# Volume per atom, density of states near the Fermi level and density of crystals that contain carbon

GPAW 26.7.0 calculations with PBE gave the volume per atom, density of states near the Fermi level and density of the 11 crystals that contain carbon in the table. Unlike the other columns, the mean atomic mass is fixed by the formula alone.

\begin{tabular}{lrrrrr}
\hline
crystal & structure & volume per atom (Å³) & mean atomic mass (u) & DOS within 0.2 eV of the Fermi level (states/eV per atom) & density (g/cm³) \\
\hline
ZrTa2WC4 & Cmmm & 11.37 & 85.63 & 0.31 & 12.51 \\
Hf2SiC & R-3m & 15.71 & 99.27 & 0.36 & 10.49 \\
HfTiCN & P3m1 & 11.16 & 63.09 & 0.40 & 9.39 \\
TaNbSiC & R3m & 14.22 & 78.49 & 0.67 & 9.17 \\
AlFe3C & Pm-3m & 10.70 & 41.31 & 0.89 & 6.41 \\
Zr2TiC3 & I4/mmm & 12.15 & 44.39 & 0.14 & 6.07 \\
TiGeSnC & P3m1 & 18.88 & 62.80 & 0.71 & 5.52 \\
VGaSiC & P3m1 & 15.39 & 40.19 & 0.62 & 4.34 \\
Ti4CS & I-4m2 & 15.47 & 39.26 & 0.56 & 4.21 \\
Si2GeC & P-4m2 & 15.44 & 35.20 & 0.19 & 3.79 \\
Si3C & Fmm2 & 15.73 & 24.07 & 0.11 & 2.54 \\
\hline
\end{tabular}

On the whole, the mean atomic mass is higher for crystals whose density is higher. An exception: AlFe3C has a higher density than TiGeSnC (6.41 g/cm³ against 5.52 g/cm³), yet its mean atomic mass is lower (41.31 u against 62.80 u). Although its atoms are heavier, TiGeSnC is less dense than AlFe3C. The reason is the volume per atom, 18.88 Å³ for TiGeSnC against 10.70 Å³ for AlFe3C, since density is mean atomic mass over volume per atom.